### Mean nearest-neighbour distance, minimum optical phonon frequency and refractive index of crystals of space group I4_1/amd

We calculated the mean nearest-neighbour distance, minimum optical phonon frequency and refractive index of 7 crystals of space group I4_1/amd. The method was PBE, and the program was Quantum ESPRESSO.

<table>
<tr><th>crystal</th><th>mean nearest-neighbour distance (Å)</th><th>min. optical phonon at Γ (cm⁻¹)</th><th>long-wavelength refractive index</th></tr>
<tr><td>SrCu2O2</td><td>1.9736</td><td>57</td><td>2.4</td></tr>
<tr><td>BiVO4</td><td>1.8408</td><td>65</td><td>2.4</td></tr>
<tr><td>ZrSnO4</td><td>1.9895</td><td>72</td><td>2.3</td></tr>
<tr><td>CaCrO4</td><td>1.7835</td><td>74</td><td>1.9</td></tr>
<tr><td>YAsO4</td><td>1.8282</td><td>92</td><td>1.9</td></tr>
<tr><td>ZrSiO4</td><td>1.7248</td><td>138</td><td>2.0</td></tr>
<tr><td>SiO2</td><td>1.7711</td><td>332</td><td>1.8</td></tr>
</table>

As a rule, the minimum optical phonon frequency is lower where the mean nearest-neighbour distance is larger. The rule does not always hold. Compare ZrSnO4 and SrCu2O2: mean nearest-neighbour distance 1.9895 Å and 1.9736 Å, minimum optical phonon frequency 72 cm⁻¹ and 57 cm⁻¹. Here the crystal with the larger mean nearest-neighbour distance has the higher minimum optical phonon frequency, against the trend. The mean nearest-neighbour distance ranges from 1.7248 Å for ZrSiO4 to 1.9895 Å for ZrSnO4.